The table lists minimum direct gap, ionisation energy and electron affinity for 13 films that contain aluminium, calculated with PBE0@PBE in GPAW. Before these calculations, each structure was relaxed with PBEsol.

\begin{tabular}{lrrrrr}
\hline
crystal & crystal structure & film & minimum direct gap (eV) & ionisation energy (eV) & electron affinity (eV) \\
\hline
AlIn4As3P2(100) & C2 & 18.7 Å & 2.11 & 5.000 & 2.89 \\
AlGaInSb2P(110) & C222\_1 & 11.5 Å & 1.94 & 5.003 & 3.06 \\
Al5InN6(010) & C2/m & 13.3 Å & 2.14 & 5.597 & 3.46 \\
AlIn2SbP2(100) & Imm2 & 10.5 Å & 2.29 & 5.628 & 3.67 \\
AlGaIn2As3P(010) & Cm & 10.3 Å & 2.43 & 5.828 & 3.69 \\
AlInAsP(010) & Pm & 6.1 Å & 1.79 & 5.990 & 4.35 \\
Al4N3F3(100) & C2 & 8.1 Å & 3.59 & 6.091 & 2.56 \\
AlBAs2(11-20) & R3m & 3.7 Å & 2.92 & 6.253 & 3.35 \\
AlBN2(11-20) & – & 9 Å, Al at the surface & 4.65 & 6.385 & 1.74 \\
Al4AsP3(010) & Cm & 9.8 Å & 2.51 & 6.413 & 4.18 \\
Li4TaAlO6(010) & Amm2 & 10.3 Å & 6.18 & 6.781 & 0.83 \\
GaAl3N4(11-20) & P3m1 & 6.3 Å & 4.49 & 7.110 & 2.62 \\
AlNO4(100) & P2\_1 & 7.8 Å & 5.02 & 9.845 & 4.83 \\
\hline
\end{tabular}

- The ionisation energy ranges from 5.000 eV for AlIn4As3P2(100) to 9.845 eV for AlNO4(100).
- Crystals with a higher ionisation energy mostly have a larger minimum direct gap.
- AlInAsP(010) is an exception: its ionisation energy is higher than that of Al5InN6(010) (5.990 eV against 5.597 eV), yet its minimum direct gap is smaller (1.79 eV against 2.14 eV).